For 9 crystals that contain hydrogen, we worked out the mean nearest-neighbour distances. The method was PET-OMAD-S+D3(BJ), and the program was UPET. The table shows the values. The column with the mean atomic mass needs no calculation. The formula is enough to find it.

```json
[
  {"crystal": "H3C8N2O2 (P2_1)", "mean atomic mass (u)": 10.6, "mean nearest-neighbour distance (Å)": 1.2126},
  {"crystal": "H3CF (P2_1/c)", "mean atomic mass (u)": 6.8, "mean nearest-neighbour distance (Å)": 1.1619},
  {"crystal": "Si2H2O3 (R-3)", "mean atomic mass (u)": 15.2, "mean nearest-neighbour distance (Å)": 1.5395},
  {"crystal": "Mg4H2O5 (P-3m1)", "mean atomic mass (u)": 16.3, "mean nearest-neighbour distance (Å)": 1.6824},
  {"crystal": "BaHI (P4/nmm)", "mean atomic mass (u)": 88.4, "mean nearest-neighbour distance (Å)": 2.8859},
  {"crystal": "CdH2O2 (P-3m1)", "mean atomic mass (u)": 29.3, "mean nearest-neighbour distance (Å)": 1.2415},
  {"crystal": "NaBH4O4 (P2_1/c)", "mean atomic mass (u)": 10.2, "mean nearest-neighbour distance (Å)": 1.1737},
  {"crystal": "H5C9SClO (P-1)", "mean atomic mass (u)": 11.6, "mean nearest-neighbour distance (Å)": 1.2742},
  {"crystal": "H4CSN2 (Pnma)", "mean atomic mass (u)": 9.5, "mean nearest-neighbour distance (Å)": 1.1542}
]
```

BaHI has the largest mean nearest-neighbour distance in the table, at 2.8859 Å. H4CSN2 has the smallest mean nearest-neighbour distance, at 1.1542 Å. Crystals with a higher mean atomic mass mostly have a larger mean nearest-neighbour distance as well. This is a trend, not a strict rule. CdH2O2 and Si2H2O3 go against this trend. The mean atomic mass of CdH2O2 is higher (29.3 u against 15.2 u). But its mean nearest-neighbour distance is smaller (1.2415 Å against 1.5395 Å).

These results say nothing about whether the crystals can be made. Some of them exist only on paper.